## Calculated bulk modulus, lattice parameter a and elastic constant C44 of crystals with the zinc-blende structure

Using SevenNet at the SevenNet-l3i5+D3(BJ) level, I obtained the bulk modulus, lattice parameter a and elastic constant C44 for 8 crystals with the zinc-blende structure, as tabulated below.

```
crystal  bulk modulus (GPa)  a (Å)  C44 (GPa)
BAs                  130.17  4.773         70
ZnSe                  66.46  5.666         32
MgSe                  46.89  5.918         23
HgSe                  48.13  6.191         16
InN                  128.56  5.025         69
BeSe                  85.40  5.118         55
InAs                  54.79  6.118         25
CdSe                  49.20  6.126         18
```

I find the highest elastic constant C44 for BAs and the lowest for HgSe, at 70 GPa and 16 GPa respectively. Across the table, the elastic constant C44 and the lattice parameter a broadly move in opposite directions. An exception: InAs has a higher elastic constant C44 than MgSe (25 GPa against 23 GPa), yet its lattice parameter a of 6.118 Å is larger than the 5.918 Å of MgSe. I find a mean elastic constant C44 of 29 GPa for the 5 crystals that contain selenium, and of 55 GPa for all others. The elastic constant C44 decreases monotonically in the series ZnSe 32 GPa, CdSe 18 GPa, HgSe 16 GPa.